The electron affinity, mean nearest-neighbour distance and layer spacing of sheets that contain iodine

This section treats 6 sheets that contain iodine. The table gives their electron affinity, mean nearest-neighbour distance and layer spacing, each computed with PBE+D3(BJ) in CP2K.

| crystal | form | electron affinity (eV) | mean nearest-neighbour distance (Å) | layer spacing (Å) |
|---|---|---|---|---|
| LaIO | 2 layers | 2.865 | 2.762 | 9.0694 |
| CdI2 | 3 layers | 3.724 | 3.018 | 6.8803 |
| SnPbI4 | 3 layers | 3.749 | 3.224 | 7.0840 |
| AsI3 | 3 layers | 4.089 | 2.881 | 6.8469 |
| HgI2 | 2 layers | 4.580 | 2.855 | 6.3176 |
| LiIO4 | 4 layers | 7.258 | 1.891 | 3.0444 |

Among these crystals, LiIO4 has the largest electron affinity, 7.258 eV, and LaIO the smallest, 2.865 eV. The table shows a general tendency for the electron affinity to drop as the layer spacing grows. SnPbI4 and CdI2 depart from the trend. With a layer spacing of 7.0840 Å, SnPbI4 exceeds CdI2 (6.8803 Å), yet the electron affinity of SnPbI4, 3.749 eV, is larger than that of CdI2, 3.724 eV.